The following entries cover 10 crystals of three elements. Their densities of states near the Fermi level are calculated values, obtained with PBE in FLEUR MaX-R8.1. Structural relaxation had been carried out earlier with PBEsol. The column of mean atomic mass is fixed by the formula of each crystal and is not a computed result.

| crystal | structure | DOS within 0.2 eV of the Fermi level (states/eV per atom) | mean atomic mass (u) |
|---|---|---|---|
| TiNiSi4 | P4/mmm | 0.35 | 36 |
| Al4Ni3Pt | P4/mmm | 0.41 | 60 |
| CoNi4Cu5 | P-6m2 | 0.88 | 61 |
| AlNiRu2 | F-43m | 1.20 | 72 |
| CeRh2P2 | P4/nmm | 0.85 | 82 |
| LiPbP | P4_2/mmc | 0.20 | 82 |
| Ni3Pd3Sn2 | Pmm2 | 0.54 | 92 |
| CuAg2Sn | P2_1/m | 0.25 | 99 |
| LiIn2Ir | Heusler | 0.36 | 107 |
| Ba3Hf3Al2 | P-4m2 | 1.23 | 125 |

At one end of the range stands Ba3Hf3Al2, with a density of states near the Fermi level of 1.23 states/eV per atom. At the other stands LiPbP, with 0.20 states/eV per atom. Across the table, the density of states near the Fermi level does not follow the mean atomic mass in any evident way. A mean density of states near the Fermi level of 0.95 states/eV per atom is found for the 3 crystals that contain aluminium, and one of 0.49 states/eV per atom for the remainder.